# Films with (001) faces and their calculated ionisation energy and band gap

The following table presents calculated values of the ionisation energy and band gap for 6 films with (001) faces. The calculations were performed in VASP with HSEsol. The calculations were performed on crystal structures that had first been relaxed with PBE.

| crystal | crystal structure | film | ionisation energy (eV) | band gap (eV) |
|---|---|---|---|---|
| HfO2(001) | rutile | 6.4 Å | 7.641 | 5.66 |
| Si5S2O8(001) | – | 9 Å, S at the surface | 7.926 | 4.07 |
| Si5Se2O8(001) | – | 9 Å, Se at the surface | 7.239 | 3.49 |
| Ba2Sr3O5(001) | – | 13 Å, Ba at the surface | 3.207 | 2.17 |
| ScInN2(001) | – | 9 Å, In at the surface | 4.517 | 1.21 |
| SnTe(001) | rock salt | 16.0 Å | 4.500 | 0.57 |

Of the crystals in the table, Si5S2O8(001) has the highest ionisation energy (7.926 eV) and Ba2Sr3O5(001) the lowest (3.207 eV). Crystals with a larger band gap tend to have a higher ionisation energy as well, although the relation is not strict. HfO2(001) departs from this tendency: its band gap is larger than that of Si5S2O8(001) (5.66 eV against 4.07 eV), yet its ionisation energy is lower (7.641 eV against 7.926 eV).